Calculations with PET-OMat-S in UPET 0.3.1 give the formation energy, density and mean nearest-neighbour distance of 8 crystals that contain aluminium. The table collects the results.

| crystal | structure | formation energy (eV/atom) | density (g/cm³) | mean nearest-neighbour distance (Å) |
|---|---|---|---|---|
| Al2GaBBi4 | P3m1 | 0.3710 | 6.6 | 2.65 |
| Al3Au | P6_3/mmc | -0.0287 | 6.3 | 2.63 |
| Nb3AlCu2 | P4/mmm | -0.0509 | 7.6 | 2.78 |
| Al2Ga3Sb5 | Imm2 | -0.1417 | 4.8 | 2.69 |
| BaAl4 | I4/mmm | -0.2408 | 3.4 | 2.88 |
| AlIn2BN4 | Cm | -0.2582 | 5.7 | 1.80 |
| Al2BP3 | I-4m2 | -0.3436 | 2.5 | 2.21 |
| Ti3Nb3Al2C4 | P-3m1 | -0.7008 | 5.5 | 2.27 |

Of all entries, Nb3AlCu2 has the highest density (7.6 g/cm³). At the other end stands Al2BP3, with 2.5 g/cm³. Crystals with a higher formation energy tend to have a higher density as well. The rule is not strict. Compare Al2Ga3Sb5 and AlIn2BN4. The formation energy of Al2Ga3Sb5 is higher, at -0.1417 eV/atom against -0.2582 eV/atom. Yet its density is lower: 4.8 g/cm³ against 5.7 g/cm³.